Bulk modulus and mean nearest-neighbour distance computed for a set of crystals of space group P-43m

We report the bulk modulus and mean nearest-neighbour distance of 12 crystals of space group P-43m. All values were computed with CHGNet 0.3.0 in the chgnet package.

```
crystal   bulk modulus (GPa)  mean nearest-neighbour distance (Å)
Ga4As3P                   52                                2.416
ZnCd3Te4                  34                                2.760
ZnCd3S4                   53                                2.457
Al3InP4                   68                                2.407
SiGe3C4                  297                                1.937
Ga3InAs4                  49                                2.529
Si3GeC4                  172                                1.910
Ga4As3N                   41                                2.211
ZnCd3Se4                  47                                2.569
Ge7Sn                     47                                2.524
AlIn3P4                   42                                2.458
Ga4Sb3As                  35                                2.587
```

The bulk modulus reaches its maximum of 297 GPa for SiGe3C4. Its minimum, 34 GPa, belongs to ZnCd3Te4. In most cases, the crystals with a higher bulk modulus have a smaller mean nearest-neighbour distance. Compare Ga3InAs4 with Ga4As3N. The bulk modulus is higher for Ga3InAs4 (49 GPa against 41 GPa). The mean nearest-neighbour distance is larger for Ga3InAs4 (2.529 Å against 2.211 Å). Along the series ZnCd3S4 53 GPa, ZnCd3Se4 47 GPa, ZnCd3Te4 34 GPa, one element moves down its group. The bulk modulus falls at each step. The 3 crystals that contain germanium have a mean bulk modulus of 172 GPa. The remaining crystals average 47 GPa.